Computed volume per atom and minimum direct gap for crystals of space group I-42m

This table holds calculated volume per atom and minimum direct gap for 10 crystals of space group I-42m, obtained with PBEsol in VASP.

```
crystal	volume per atom (Å³)	minimum direct gap (eV)
NaLaPb2O6	14.419	0.15
Zn2InAgSe4	24.745	0.40
Zn2InAgTe4	30.396	0.55
Zn2InAgS4	21.415	0.99
Mg2GaAgTe4	31.581	1.18
Al2SnPbO6	10.536	1.21
LuScIn2O6	12.729	1.67
Zr2HfSnO8	11.172	3.73
Zr2HfGeO8	10.777	4.34
Hf3SiO8	10.368	4.80
```

Where the volume per atom was larger, the minimum direct gap was usually smaller. One exception was Mg2GaAgTe4: its volume per atom was larger than that of NaLaPb2O6 (31.581 Å³ against 14.419 Å³), yet its minimum direct gap was larger (1.18 eV against 0.15 eV).